Calculated change in volume per atom and maximum gap near the Fermi level of tin-doped crystals that contain nitrogen

This table gathers calculated values of the change in volume per atom and maximum gap near the Fermi level for 10 tin-doped crystals that contain nitrogen. All of them come from PBEsol calculations run in Quantum ESPRESSO 7.5.

| crystal | crystal structure | defect | change in volume (%) | max. gap near the Fermi level (eV) |
|---|---|---|---|---|
| Sc4InN5 | I4/m | Sn-doped, cell of 40 atoms | -0.321 | 0.847 |
| YScAl2N4 | P2/m | Sn-doped, cell of 32 atoms | 0.203 | 0.930 |
| ScN | P6_3/mmc | Sn-doped, cell of 32 atoms | 0.300 | 0.635 |
| AlGa3In2N6 | Cm | Sn-doped, cell of 24 atoms | 0.996 | 0.887 |
| Sc2GaInN4 | P3m1 | Sn-doped, cell of 32 atoms | 2.201 | 1.171 |
| Ga2InN3 | P6_3mc | Sn-doped, cell of 36 atoms | 2.403 | 0.245 |
| GaN | wurtzite | Sn-doped, cell of 36 atoms | 2.740 | 1.553 |
| ScAlGa2N4 | P-42m | Sn-doped, cell of 32 atoms | 3.225 | 2.123 |
| AlGa2N3 | I-4m2 | Sn-doped, cell of 30 atoms | 3.577 | 1.859 |
| GaAl3N4 | Pm-3m | Sn-doped, cell of 32 atoms | 4.074 | 1.426 |

Among all entries, Sn-doped GaAl3N4 shows the largest change in volume per atom and Sn-doped Sc4InN5 the smallest change in volume per atom, with values of 4.074 % and -0.321 % respectively. As a broad tendency, the crystals with a larger maximum gap near the Fermi level are also the ones with a larger change in volume per atom, though not in every case. A counterexample appears with Sn-doped YScAl2N4 and Sn-doped Ga2InN3: with 0.930 eV against 0.245 eV, Sn-doped YScAl2N4 has the larger maximum gap near the Fermi level, and still its change in volume per atom is smaller, at 0.203 % compared with 2.403 %. The tendency is broken by Sn-doped ScAlGa2N4 and Sn-doped GaAl3N4 as well, since Sn-doped ScAlGa2N4 has the larger maximum gap near the Fermi level (2.123 eV against 1.426 eV) while its change in volume per atom, 3.225 %, is smaller than the 4.074 % of Sn-doped GaAl3N4.